Table of mean nearest-neighbour distance and work function for films with (0001) faces

The table below gives calculated mean nearest-neighbour distance and work function for 6 films with (0001) faces, obtained with PBEsol as implemented in VASP.

| crystal | crystal structure | film | mean nearest-neighbour distance (Å) | work function (eV) |
|---|---|---|---|---|
| MgNi4S6(0001) | R-3 | 10.7 Å | 2.236 | 5.1 |
| Ag3Au(0001) | – | 9 Å, Ag at the surface | 2.857 | 4.7 |
| Te(0001) | – | 14 Å, Te at the surface | 2.833 | 4.7 |
| Zr(0001) | hcp | 15.4 Å | 3.073 | 4.3 |
| TiOF(0001) | R-3m | 17.3 Å | 2.087 | 4.0 |
| LuAl3(0001) | P6_3/mmc | 4.6 Å | 2.753 | 3.6 |

Zr(0001) has the largest mean nearest-neighbour distance of all entries, at 3.073 Å. At the other end is TiOF(0001), with 2.087 Å. There is no discernible trend connecting work function with mean nearest-neighbour distance in this set.